**Data brief: mean nearest-neighbour distance and static permittivity of crystals of space group C2/m that contain nitrogen**

Each row is one of 10 crystals of space group C2/m that contain nitrogen. The columns give mean nearest-neighbour distance and static permittivity. Every value was calculated with PBEsol, using the unnamed plane-wave code.

```
crystal     mean nearest-neighbour distance (Å)  static relative permittivity
SiGe4SnN8                                1.9275                         15.92
Al3InN4                                  2.0374                         30.71
Sc3GaIn2N6                               2.2124                         57.28
YAl4N5                                   2.0091                         31.49
Y2ScInN4                                 2.3183                         49.26
Sc3Ga2InN6                               2.1681                         54.55
Sc3InN4                                  2.2173                         45.17
Sc3Al2N5                                 2.1128                         43.41
GaAlN2                                   2.0574                         30.10
Y3InN4                                   2.3920                         49.92
```

Sorting by static permittivity roughly sorts by mean nearest-neighbour distance too. The crystals with a higher static permittivity mostly show a larger mean nearest-neighbour distance. Not every pair fits. For Sc3GaIn2N6, the static permittivity is 57.28, higher than the 49.26 of Y2ScInN4. Its mean nearest-neighbour distance of 2.2124 Å is smaller than the 2.3183 Å of Y2ScInN4.